Each of the 12 films that contain aluminium below is given with its band gap, electron affinity and ionisation energy. These were calculated with HSE06@PBE in GPAW. The crystal structures used here were relaxed beforehand with LDA.

| crystal | crystal structure | film | band gap (eV) | electron affinity (eV) | ionisation energy (eV) |
|---|---|---|---|---|---|
| AlGa4As5(010) | Cm | 6.0 Å | 0.81 | 4.6 | 5.4 |
| InAlSb2(11-20) | R3m | 11.1 Å | 1.03 | 3.9 | 4.9 |
| AlGaInAs3(11-20) | – | 8 Å, As at the surface | 1.69 | 3.8 | 5.5 |
| Al2GaP3(11-20) | P3m1 | 7.7 Å | 2.03 | 4.1 | 6.1 |
| GaAlAs2(010) | Cm | 4.0 Å | 2.62 | 3.4 | 6.1 |
| Al2AsP(11-20) | P3m1 | 3.9 Å | 2.87 | 3.4 | 6.3 |
| AlGaInN3(001) | P2_1 | 14.6 Å | 2.94 | 4.0 | 6.9 |
| Al2CO(11-20) | P-6m2 | 6.9 Å | 3.37 | 2.5 | 5.9 |
| NbAlO4(010) | Cmmm | 9.7 Å | 3.49 | 4.7 | 8.2 |
| Li3AlGa2O6(100) | C2/m | 12.9 Å | 3.90 | 2.6 | 6.5 |
| AlGaO3(100) | C2/m | 11.5 Å | 5.15 | 2.9 | 8.1 |
| TaAlO4(100) | I-4m2 | 3.8 Å | 6.16 | 2.8 | 8.9 |

Crystals with a higher ionisation energy mostly have a larger band gap too. Compare Al2AsP(11-20) and Al2CO(11-20). The ionisation energy is higher for Al2AsP(11-20) (6.3 eV) than for Al2CO(11-20) (5.9 eV). The band gap is smaller for Al2AsP(11-20) (2.87 eV) than for Al2CO(11-20) (3.37 eV). The table can be split by whether the crystals contain oxygen. The 5 that do have a mean band gap of 4.41 eV. The others have a mean of 2.00 eV.